Change in volume per atom and gap between filled and empty levels for a set of point defects in crystals that contain oxygen

The table below lists the calculated change in volume per atom and gap between filled and empty levels of 10 point defects in crystals that contain oxygen, obtained with optPBE-vdW in VASP 6.6.1.

| crystal | crystal structure | defect | change in volume (%) | gap between filled and empty levels (eV) |
|---|---|---|---|---|
| MgO | rock salt | Ge-doped, cell of 54 atoms | 1.9 | 2.85 |
| ScVO4 | I4_1/a | Bi-doped, cell of 24 atoms | 4.3 | 1.55 |
| WO3 | P4/ncc | Te-doped, cell of 32 atoms | −1.3 | 1.02 |
| ZnO | wurtzite | Be-doped, cell of 36 atoms | −3.0 | 0.97 |
| Y2ZnNiO6 | R-3 | Cd-doped, cell of 40 atoms | 4.1 | 0.93 |
| La2O3 | P-3m1 | V-doped, cell of 45 atoms | −0.7 | 0.87 |
| Li3PO4 | Pmn2_1 | N-doped, cell of 32 atoms | 1.1 | 0.62 |
| InGaZnO4 | R3m | Cr-doped, cell of 28 atoms | −2.5 | 0.48 |
| AlAgO2 | Pna2_1 | P-doped, cell of 32 atoms | 3.8 | 0.15 |
| BaAl2O4 | P6_322 | 25% Pb | 8.7 | 0.00 |

Reading down the column, BaAl2O4 with 25% Pb has the largest change in volume per atom, 8.7 %, and Be-doped ZnO the smallest, −3.0 %. If the crystals are sorted by change in volume per atom, the gap between filled and empty levels column does not follow in any clear way.